Density of states near the Fermi level, distance to the site's neighbours and change in volume per atom of point defects in crystals that contain oxygen

For 7 point defects in crystals that contain oxygen, the density of states near the Fermi level, distance to the site's neighbours and change in volume per atom were computed at the LDA level with VASP. The results are collected in the table.

| crystal | crystal structure | defect | DOS within 0.4 eV of the Fermi level (states/eV per atom) | mean distance to neighbours (Å) | change in volume (%) |
|---|---|---|---|---|---|
| HfMoCO | P3m1 | 25% Nb | 0.41 | 2.27 | -1.0 |
| CuO | P4_2/mmc | 25% N | 0.45 | 1.87 | -1.3 |
| RuO2 | rutile | 25% Co | 0.59 | 1.88 | -4.5 |
| Ir3RuO8 | C2/m | 12.5% N | 0.42 | 1.92 | 0.1 |
| CoPdO2 | R-3m | 25% Fe | 0.46 | 1.88 | 0.4 |
| ZnCuO2 | P-4m2 | 25% Ga, +1% biaxial strain in the (001) plane | 0.52 | 1.86 | 0.7 |
| BaSrNb2O6 | P4/mmm | 8.33% F | 0.25 | 2.12 | 1.2 |

Where the distance to the site's neighbours is larger, the density of states near the Fermi level is, as a rule, lower. An exception is formed by RuO2 with 25% Co and CuO with 25% N: the distance to the site's neighbours of RuO2 with 25% Co (1.88 Å) is larger than that of CuO with 25% N (1.87 Å), yet its density of states near the Fermi level (0.59 states/eV per atom) is higher than that of CuO with 25% N (0.45 states/eV per atom).

The distance to the site's neighbours of CuO with 25% N (1.87 Å) is nearly the same as that of RuO2 with 25% Co (1.88 Å), but the density of states near the Fermi level differs clearly: 0.45 states/eV per atom against 0.59 states/eV per atom. Among the crystals listed, RuO2 with 25% Co has the highest density of states near the Fermi level, at 0.59 states/eV per atom, and BaSrNb2O6 with 8.33% F the lowest, at 0.25 states/eV per atom.